GPAW calculations at the PBE+D3(BJ) level provide the electron affinity, band gap and ionisation energy listed here for 14 films with (110) faces. Relaxation of the structures had been done with PBEsol in advance.

```
crystal       crystal structure             film  electron affinity (eV)  band gap (eV)  ionisation energy (eV)
KF(110)               rock salt           11.3 Å                   0.905            4.7                     5.6
CsCl(110)             CsCl type           17.2 Å                   0.925            4.5                     5.4
MgSiN2(110)               I-42d            9.8 Å                   2.646            2.7                     5.3
BeSe(110)           zinc blende           10.9 Å                   3.593            2.3                     5.9
C(110)                  diamond  6.3 Å, H-capped                   1.053            2.3                     3.3
MgCdTe2(110)              I-42d           11.4 Å                   3.595            1.9                     5.5
SiO2(110)                C222_1           13.0 Å                   4.726            1.7                     6.4
GaP(110)            zinc blende            7.7 Å                   4.055            1.3                     5.3
Ga2AsP(110)               I-42d           17.7 Å                   4.029            1.0                     5.0
GaSb(110)           zinc blende            4.3 Å                   3.851            0.9                     4.8
AlN(110)              rock salt            7.2 Å                   3.715            0.8                     4.5
AlSb(110)           zinc blende            8.7 Å                   3.959            0.7                     4.7
GaCuSe2(110)              I-42d            5.9 Å                   4.656            0.6                     5.3
InCuSe2(110)              I-42d           10.2 Å                   4.401            0.6                     5.0
```

Electron affinity and band gap tend to move in opposite directions here: a larger band gap mostly comes with a smaller electron affinity. Against the tendency, SiO2(110) has a larger band gap than AlSb(110) (1.7 eV against 0.7 eV) and still an electron affinity that is larger, 4.726 eV against 3.959 eV. With 4.726 eV, SiO2(110) has the largest electron affinity listed, while KF(110) has the smallest at 0.905 eV. Of the crystals in the table, 4 contain gallium. Their mean electron affinity is 4.148 eV, while the remaining ones average 2.952 eV.